**Table: defect formation energy, outward shift of the neighbours and maximum shift of a host atom of point defects in crystals that contain ruthenium**

Below are 10 point defects in crystals that contain ruthenium with their defect formation energy, outward shift of the neighbours and maximum shift of a host atom. All values were calculated with PBEsol in VASP 6.6.1.

| crystal | crystal structure | defect | defect formation energy (eV) | mean outward shift of neighbours (Å) | max. shift of a host atom (Å) |
|---|---|---|---|---|---|
| Al2CuRu | Cmmm | Ru-on-Cu antisite (next to 8 Al, 3 Cu and 3 Ru), cell of 32 atoms | -0.79 | -0.021 | 0.064 |
| TiTaRu2 | P4/mmm | Ru-on-Ta antisite, cell of 32 atoms | 0.31 | -0.022 | 0.222 |
| GaRu3 | P6_3/mmc | Ga-on-Ru antisite, cell of 24 atoms | -0.46 | 0.005 | 0.077 |
| Al4CoNiRu2 | R-3m | Ni-on-Co antisite, cell of 32 atoms | -0.16 | 0.024 | 0.025 |
| IrRuO4 | P-42_1m | Ru-on-Ir antisite, cell of 24 atoms | -0.76 | -0.014 | 0.016 |
| Ni3PdRu4Si4 | Pm | Pd-on-Si antisite (next to 2 Ni, 2 Pd and 5 Ru), cell of 24 atoms | 2.87 | 0.060 | 0.222 |
| NbAlCuRu | Pmmm | Cu vacancy, cell of 31 atoms | 0.93 | -0.058 | 0.081 |
| IrRu | WC type | Ir vacancy, cell of 35 atoms | 2.40 | -0.038 | 0.051 |
| BaRuO3 | P6_3/mmc | Ru vacancy, cell of 39 atoms | 1.87 | 0.144 | 0.383 |
| RuB2 | Pmmn | B vacancy, cell of 23 atoms | 0.80 | -0.081 | 0.098 |

Comparing outward shift of the neighbours with maximum shift of a host atom across these crystals, I find no recognisable pattern. The outward shift of the neighbours ranges from -0.081 Å for the B vacancy in RuB2 up to 0.144 Å for the Ru vacancy in BaRuO3.

For clarity, the defects are neutral and their energies assume atoms are exchanged with the pure elements.